A table of maximum gap near the Fermi level, maximum shift of a host atom and outward shift of the neighbours for point defects in crystals that contain tungsten

The table we put together listed the maximum gap near the Fermi level, maximum shift of a host atom and outward shift of the neighbours of 21 point defects in crystals that contain tungsten, all calculated with rVV10 in the unnamed code.

```
crystal     crystal structure                                               defect  max. gap near the Fermi level (eV)  max. shift of a host atom (Å)  mean outward shift of neighbours (Å)
W2Se3S                   P3m1           Se vacancy (site 1 of 3), cell of 23 atoms                                0.59                            0.1                                 -0.09
W2TeSe3                 P-3m1                         Te vacancy, cell of 35 atoms                                0.33                            0.2                                 -0.16
WMo3Te4Se4               Imm2   Mo-on-Te antisite (next to 3 Mo), cell of 24 atoms                                0.32                            0.2                                 -0.16
WMoSe4                   Pmma  Se vacancy (next to 1 Mo and 2 W), cell of 23 atoms                                0.46                            0.1                                 -0.07
WTeSe                  P6_3mc                         Se vacancy, cell of 23 atoms                                0.47                            0.2                                 -0.13
WMoTe4                   C2/m           Te vacancy (site 1 of 4), cell of 23 atoms                                0.35                            0.2                                 -0.16
W4MoS10                    Cm    Mo-on-S antisite (site 2 of 10), cell of 30 atoms                                0.31                            0.1                                  0.00
WMo2Te4Se2              P-6m2                   Mo-on-W antisite, cell of 36 atoms                                0.51                            0.0                                  0.00
W4Te5S3                  P3m1           Te vacancy (site 3 of 5), cell of 47 atoms                                0.21                            0.3                                 -0.21
WMo3Te7Se                P3m1           Te vacancy (site 1 of 7), cell of 35 atoms                                0.23                            1.8                                  0.48
WMoSe3S                Pmn2_1           Se vacancy (site 3 of 3), cell of 23 atoms                                0.31                            0.1                                 -0.06
WMoSe2S2                   Pm            S vacancy (site 2 of 4), cell of 23 atoms                                0.43                            0.1                                 -0.06
WMo3Te8                  Imm2     W-on-Mo antisite (site 2 of 2), cell of 24 atoms                                0.72                            0.0                                  0.00
W4Te3Se5                   Pm           Se vacancy (site 4 of 5), cell of 23 atoms                                0.48                            0.2                                 -0.11
W2Mo2Se5S3               P3m1     Mo-on-W antisite (site 1 of 2), cell of 36 atoms                                0.61                            0.0                                  0.00
W3MoS8                  P-6m2     Mo-on-W antisite (site 2 of 2), cell of 36 atoms                                0.83                            0.0                                  0.00
WSe2                 P6_3/mmc                         Se vacancy, cell of 23 atoms                                0.53                            0.1                                 -0.09
W3MoTeSe7                  Cm           Se vacancy (site 5 of 7), cell of 23 atoms                                0.46                            0.1                                 -0.09
W4Se7S                     Pm           Se vacancy (site 5 of 7), cell of 23 atoms                                0.48                            0.1                                 -0.08
WMoTe2Se2               P-6m2                   W-on-Mo antisite, cell of 24 atoms                                0.65                            0.0                                  0.00
WMo3Te6Se2               P3m1    Se-on-Te antisite (site 5 of 6), cell of 36 atoms                                0.32                            0.1                                 -0.08
```

For maximum gap near the Fermi level, the range ran from 0.21 eV for the Te vacancy in W4Te5S3 up to 0.83 eV for the Mo-on-W antisite in W3MoS8. There was a rough trend the other way round: a larger maximum shift of a host atom tended to come with a smaller maximum gap near the Fermi level. Take the Se vacancy in WTeSe and the Mo-on-S antisite in W4MoS10. The Se vacancy in WTeSe had a larger maximum shift of a host atom (0.2 Å vs. 0.1 Å) but a larger maximum gap near the Fermi level (0.47 eV vs. 0.31 eV), which went against the trend. Likewise, when we put the Se vacancy in W4Te3Se5 next to the Se vacancy in WMoSe3S, the Se vacancy in W4Te3Se5 had the larger maximum shift of a host atom at 0.2 Å compared with 0.1 Å, but for maximum gap near the Fermi level it was the other way round from what the trend suggested, with 0.48 eV for the Se vacancy in W4Te3Se5 being larger than 0.31 eV for the Se vacancy in WMoSe3S.